## Lattice parameter a and static permittivity computed for a set of crystals of space group I4/m

We ran PBEsol calculations in VASP 6.6.1 on 14 crystals of space group I4/m and collected their lattice parameter a and static permittivity in the table below.

```
crystal    a (Å)  static relative permittivity
Sr2ScVO6   5.525                        135.33
La2ScAlO6  5.494                         33.68
Sc4InN5    7.140                         42.94
Sr2TiSnO6  5.585                         30.79
Ca2ScVO6   5.380                        260.72
Sr2HfTiO6  5.600                         57.24
MgMoPb2O6  5.567                        182.35
Ba2NbBiO6  5.982                        119.34
Sr2TiPbO6  5.659                         42.93
Sr2ZnMoO6  5.543                         34.73
Sr2HfSnO6  5.698                         23.77
Ba2ZrHfO6  5.901                         45.23
Sr2CaMoO6  5.715                         37.38
Sr2ZnWO6   5.561                         28.40
```

We see no clear connection between the static permittivity and the lattice parameter a in these crystals. No crystal in the table has a static permittivity above that of Ca2ScVO6 (260.72) or below that of Sr2HfSnO6 (23.77).